### Change in volume per atom and substitution energy across a set of antimony-doped crystals that contain germanium

Using GPAW 26.7.0 with PBEsol, I calculated the change in volume per atom and substitution energy of 12 antimony-doped crystals that contain germanium, as listed below.

```
crystal,crystal structure,defect,change in volume (%),substitution energy (eV)
Mg2Ge,antifluorite,"Sb-doped, cell of 24 atoms",2.2,0.016
Si7Ge5,R3,"Sb-doped, cell of 24 atoms",2.1,0.892
SiGe,P3m1,"Sb-doped, cell of 24 atoms",2.0,0.904
Si8Ge3Sn,P3m1,"Sb-doped, cell of 36 atoms",1.8,0.779
SiGe3C,R3m,"Sb-doped, cell of 40 atoms",1.8,1.244
TaGe2,P6_222,"Sb-doped, cell of 27 atoms",1.7,0.973
Si4GeC5,I-4,"Sb-doped, cell of 40 atoms",1.2,2.525
Ge2TeS,Cm,"Sb-doped, cell of 36 atoms",1.2,0.625
Si7Ge9,P3m1,"Sb-doped, cell of 48 atoms",1.1,0.904
Si3Ge,Amm2,"Sb-doped, +0.75% biaxial strain in the (11-20) plane, cell of 32 atoms",0.6,0.862
Ge7Sn,P3m1,"Sb-doped, cell of 32 atoms",0.4,0.408
Ge4TeSe3,R3m,"Sb-doped, cell of 32 atoms",-1.0,0.609
```

In this table the change in volume per atom and the substitution energy showed no clear relation. The smallest change in volume per atom belonged to Sb-doped Ge4TeSe3 (−1.0 %) and the largest change in volume per atom to Sb-doped Mg2Ge (2.2 %). The energies refer to neutral defects, with the pure elements as the source and sink of atoms.